### Results for crystals of space group Pmn2_1 that contain carbon: densities of states near the Fermi level

This table collects calculated densities of states near the Fermi level for 6 crystals of space group Pmn2_1 that contain carbon, obtained with r2SCAN in GPAW. A prior relaxation with PBEsol provided the crystal structures for these calculations. Mean atomic masses are taken from the formulas, while all other values are calculated.

```
crystal  DOS within 0.2 eV of the Fermi level (states/eV per atom)  mean atomic mass (u)
CrCS                                                         0.589                  32.0
HgSnB2C                                                      0.240                  70.6
HgGeB2C                                                      0.217                  61.4
Si2GeC                                                       0.111                  35.2
ZnSiB2C                                                      0.095                  25.4
GeSn2C                                                       0.071                  80.5
```

The highest density of states near the Fermi level in the table belongs to CrCS (0.589 states/eV per atom), the lowest to GeSn2C (0.071 states/eV per atom). Sorting by mean atomic mass gives no clear order in density of states near the Fermi level. The 3 crystals that contain germanium have a mean density of states near the Fermi level of 0.133 states/eV per atom, the others a mean of 0.308 states/eV per atom.